Using UPET, the mean nearest-neighbour distance and surface energy of 10 films with (0001) faces were calculated with PET-OMAD-S. The results are set out in the table below.

\begin{tabular}{lrrrr}
\hline
crystal & crystal structure & film & mean nearest-neighbour distance (Å) & surface energy (J/m²) \\
\hline
TaW3(0001) & R-3m & 5.6 Å & 2.586 & 3.56 \\
Hf3Sb(0001) & P6\_3/mmc & 10.3 Å & 3.016 & 1.39 \\
SiO2(0001) & P3\_121 & 9.1 Å & 1.595 & 2.34 \\
InMo3Te3(0001) & P6\_3/m & 9.1 Å & 2.769 & 0.87 \\
HfPd3(0001) & P6\_3/mmc & 7.0 Å & 2.738 & 1.73 \\
Ru(0001) & hcp & 4.3 Å & 2.514 & 2.59 \\
ZnPd3(0001) & P6\_3/mmc & 6.8 Å & 2.672 & 1.46 \\
Rb3Sb(0001) & P6\_3/mmc & 22.3 Å & 3.665 & 0.15 \\
Sb(0001) & R-3m & 3.7 Å & 2.922 & 0.22 \\
Mg(0001) & R-3m & 13.1 Å & 3.169 & 0.59 \\
\hline
\end{tabular}

Of all the crystals listed, TaW3(0001) has the highest surface energy (3.56 J/m²) and Rb3Sb(0001) the lowest (0.15 J/m²). By and large, the mean nearest-neighbour distance falls as the surface energy rises in this table, so that a higher surface energy usually means a smaller mean nearest-neighbour distance.

The tendency has exceptions. One is TaW3(0001), which has a higher surface energy than SiO2(0001) (3.56 J/m² against 2.34 J/m²) but a mean nearest-neighbour distance of 2.586 Å, larger than the 1.595 Å of SiO2(0001). Among the crystals listed, 3 contain antimony. Their surface energy averages 0.59 J/m², compared with 1.88 J/m² for the others.